# Calculated density, formation energy and volume per atom of crystals of space group P4/mmm

The following table holds the density, formation energy and volume per atom of 8 crystals of space group P4/mmm. All values come from calculations with SevenNet-l3i5 in SevenNet.

| crystal | density (g/cm³) | formation energy (eV/atom) | volume per atom (Å³) |
|---|---|---|---|
| Sr2ZrTiO6 | 5.009 | -3.15 | 13.6 |
| La6SnPb | 7.416 | -0.46 | 32.4 |
| InAuO | 10.675 | -0.01 | 17.0 |
| Al2CoNi | 5.981 | -0.66 | 11.9 |
| Ba2LaTaO6 | 6.793 | -2.87 | 16.9 |
| ZrHfSn2O6 | 6.904 | -2.35 | 14.5 |
| BaSrRu2O6 | 6.665 | -1.72 | 13.0 |
| CuW | 14.605 | 0.45 | 14.1 |

CuW has the highest formation energy in the table (0.45 eV/atom), and Sr2ZrTiO6 has the lowest formation energy (-3.15 eV/atom). In most cases a higher density comes with a higher formation energy. A case that does not fit is the comparison of Ba2LaTaO6 (density 6.793 g/cm³, formation energy -2.87 eV/atom) with Al2CoNi (density 5.981 g/cm³, formation energy -0.66 eV/atom), where the higher density is accompanied by a lower formation energy. The 5 crystals that contain oxygen have a mean formation energy of -2.02 eV/atom, and the others have one of -0.22 eV/atom.